Maximum shift of a host atom and defect formation energy of point defects in crystals that contain cadmium

The values in the following table, the maximum shift of a host atom and defect formation energy of 11 point defects in crystals that contain cadmium, were obtained from SevenNet-l3i5+D3(BJ) calculations in SevenNet 0.13.0.

| crystal | crystal structure | defect | max. shift of a host atom (Å) | defect formation energy (eV) |
|---|---|---|---|---|
| Zn3CdSn2O8 | Imm2 | Sn interstitial, cell of 29 atoms | 1.739 | 3.877 |
| Cd6TeSe5 | R3 | Te interstitial, cell of 25 atoms | 1.478 | 1.372 |
| Cd5Te4S | R3m | Te vacancy (site 4 of 4), cell of 29 atoms | 1.110 | 2.266 |
| ZnCd2TeSe2 | Cm | Se vacancy (next to 2 Cd and 2 Zn), cell of 35 atoms | 0.804 | 2.735 |
| Zn5CdS6 | P3m1 | S vacancy (site 1 of 6), cell of 35 atoms | 0.791 | 4.196 |
| Ga4CdO7 | C2/c | O interstitial, cell of 25 atoms | 0.743 | 1.494 |
| Al4CdP4Se | R3m | P vacancy (site 2 of 4), cell of 39 atoms | 0.495 | 4.191 |
| Cd3SeS2 | P3m1 | Cd vacancy (next to 3 S and 1 Se), cell of 23 atoms | 0.325 | 3.173 |
| Mg3Zn2CdSe6 | P3m1 | Mg vacancy (site 2 of 3), cell of 35 atoms | 0.285 | 4.312 |
| Mg2ZnCdO4 | P4/mmm | Mg-on-Cd antisite, cell of 32 atoms | 0.123 | -4.605 |
| Lu4CdNi | F-43m | Lu vacancy (next to 2 Ni), cell of 23 atoms | 0.098 | 2.057 |

In this table, the defect formation energy and the maximum shift of a host atom show no clear relation to each other. Averaged over the 3 crystals that contain oxygen, the defect formation energy comes to 0.255 eV. For the remaining crystals the mean is 3.038 eV. Among these crystals, the Mg-on-Cd antisite in Mg2ZnCdO4 has the lowest defect formation energy, -4.605 eV, and the Mg vacancy in Mg3Zn2CdSe6 the highest, 4.312 eV.